### Table of maximum atomic spin moments for crystals of three elements

I calculated the maximum atomic spin moments of 6 crystals of three elements with HISS, using the unnamed code, and the table lists the results. The structures used here had been relaxed beforehand with HSE06, not with the method of the calculations themselves. The column of mean atomic mass needs no calculation, since the formula fixes it.

| crystal | mean atomic mass (u) | max. spin moment of an atom (μB) |
|---|---|---|
| CoAs2O6 (P-31m) | 34 | 2.77 |
| BiFeO3 (R3c) | 63 | 4.14 |
| NiMoO4 (Cmcm) | 36 | 1.78 |
| V2CuO6 (P-1) | 29 | 0.80 |
| Co2As2O7 (C2/m) | 35 | 2.75 |
| MnWO4 (P2/c) | 50 | 4.43 |

On the whole, the mean atomic mass is higher where the maximum atomic spin moment is larger. The mean atomic mass of CoAs2O6 is lower than that of NiMoO4 (34 u against 36 u), even though CoAs2O6 has the larger maximum atomic spin moment (2.77 μB against 1.78 μB). Of the crystals listed, MnWO4 has the largest maximum atomic spin moment, 4.43 μB, and V2CuO6 the smallest, 0.80 μB.